**Table of band gaps for crystals of three elements**

The 19 crystals of three elements in this table are compared by band gaps. The calculations used TPSS and were run in VASP. The structures were not relaxed with the method used here but were obtained earlier with LDA. No calculation is involved in the mean atomic mass, which follows from the composition given by the formula.

```
crystal           structure  band gap (eV)  mean atomic mass (u)
InAu2As              Pmn2_1           0.00                145.92
CdAuSb               P4/nmm           0.00                143.71
Cu3Ag3Pb2              Pmm2           0.00                116.08
Hf3NbSe8               C2/m           0.00                105.01
Ta3WC4                 C2/c           0.00                 96.84
Cu3Ag3Sn2              Pmm2           0.00                 93.96
TaNbN2                P-6m2           0.00                 75.47
Mg2IBr3               P-6m2           2.07                 69.20
Ta3NbO10                 Pm           2.99                 56.84
NbWO4                  Cmmm           0.00                 56.79
ZrHfO4                 Pmmn           4.36                 55.62
Ge3Sn3N8                 Pm           0.95                 49.01
Ga3InN4                Cmmm           0.25                 47.50
InAlN2                 P3m1           0.97                 42.45
SrTiO3     cubic perovskite           2.01                 36.70
MgZnO2                P-4m2           2.10                 30.42
Mg3ZnO4                R-3m           3.67                 25.29
Mg3ZnO4               Pm-3m           2.58                 25.29
Mg3ZnO4              P4/mmm           2.91                 25.29
```

Among the 8 crystals that contain oxygen, the band gap averages 2.58 eV, and among the others it averages 0.39 eV. With some exceptions, the crystals with larger band gaps are those with lower mean atomic masses. Ta3NbO10 and InAlN2 run against this tendency. Although the band gap of Ta3NbO10 is larger, 2.99 eV as against 0.97 eV, its mean atomic mass (56.84 u) is higher than that of InAlN2 (42.45 u).